Below are 6 crystals of three elements with their volume per atom, band gap and effective electron mass. All values were calculated with PBE+D3 in Quantum ESPRESSO.

| crystal | volume per atom (Å³) | band gap (eV) | electron mass (mₑ) |
|---|---|---|---|
| MgCO3 (R-3c) | 9.5 | 5.0 | 1.186 |
| CaCO3 (R-3c) | 12.5 | 5.1 | 1.842 |
| NaNO2 (Imm2) | 13.6 | 2.4 | 2.994 |
| BiPO4 (Cmcm) | 13.6 | 3.8 | 0.558 |
| Al4Sb3P (P-43m) | 27.0 | 0.8 | 0.208 |
| La2TeS2 (I4/mmm) | 29.8 | 1.1 | 0.389 |

There is a general tendency for the effective electron mass to be larger where the band gap is larger. MgCO3 has a larger band gap than NaNO2 (5.0 eV against 2.4 eV), but its effective electron mass, 1.186 mₑ, is smaller than that of NaNO2, 2.994 mₑ.